### Volume per atom, bulk modulus and band gap of crystals of space group P-4m2

The following table contains calculated volume per atom, bulk modulus and band gap for 14 crystals of space group P-4m2. All calculations used AM05 and were run in SIESTA.

| crystal | volume per atom (Å³) | bulk modulus (GPa) | band gap (eV) |
|---|---|---|---|
| CuAgBr2 | 26.1 | 37.7 | 0.774 |
| NaAgHgTe2 | 29.4 | 38.5 | 0.000 |
| GaInSb2 | 32.3 | 44.0 | 0.000 |
| In2SbP | 30.5 | 49.4 | 0.000 |
| Hg2TeSe | 31.3 | 53.5 | 0.000 |
| GaInAs2 | 26.0 | 58.5 | 0.000 |
| Ga2SbP | 24.7 | 61.1 | 0.169 |
| Al2SbP | 24.9 | 65.3 | 0.621 |
| GaAlAs2 | 23.2 | 69.8 | 1.131 |
| Al4AsP3 | 21.3 | 79.6 | 1.316 |
| Si3Ge | 21.0 | 83.9 | 0.314 |
| In2PN | 20.5 | 84.6 | 0.000 |
| GaBP2 | 15.7 | 115.3 | 0.263 |
| Si3C | 14.7 | 126.9 | 0.000 |

The values of volume per atom span the interval between 14.7 Å³, for Si3C, and 32.3 Å³, for GaInSb2. In most cases, a crystal whose volume per atom is larger has a bulk modulus that is lower. Hg2TeSe and CuAgBr2 provide a counterexample. The volume per atom of Hg2TeSe is larger (31.3 Å³ against 26.1 Å³), but the bulk modulus of Hg2TeSe is higher (53.5 GPa against 37.7 GPa). The volume per atom neither rises nor falls consistently on going down the group in the series Al2SbP 24.9 Å³, Ga2SbP 24.7 Å³, In2SbP 30.5 Å³.